We ran EAM calculations in LAMMPS 22 Jul 2025 on 11 crystals that contain silver and collected their transverse speed of sound, shear modulus and Poisson's ratio in the table below.

```
crystal   structure  transverse speed of sound (km/s)  shear modulus (GPa)  Poisson's ratio
Ag3Au2Pt         C2                              1.55                37.39           0.3846
Ag2Au2Pt       P2/c                              1.48                35.97           0.3891
Ag3Pt      P6_3/mmc                              1.77                42.04           0.3603
Cu3AgPt          Cm                              1.69                35.38           0.3578
CoCu2Ag        C2/m                              1.80                29.60           0.3905
CoAg         P4/nmm                              2.17                45.99           0.3474
Co5CuAg6       P3m1                              2.17                45.46           0.3518
Al2Cu3Ag       P3m1                              2.12                30.26           0.3730
Co5AgPd      P2_1/m                              2.43                55.88           0.3506
AgAu2Pt       P-6m2                              1.38                33.35           0.3962
AgPt      NiAs type                              1.80                52.84           0.3680
```

The highest shear modulus belongs to Co5AgPd, with 55.88 GPa, and the lowest shear modulus to CoCu2Ag, with 29.60 GPa. Where the shear modulus is higher, the Poisson's ratio is usually lower.

Take Ag3Au2Pt (shear modulus 37.39 GPa, Poisson's ratio 0.3846) and Cu3AgPt (shear modulus 35.38 GPa, Poisson's ratio 0.3578). The first has the higher shear modulus, but its Poisson's ratio is higher, which goes against the trend. The mean shear modulus is 35.18 GPa among the 4 crystals that contain copper and 43.35 GPa among the rest.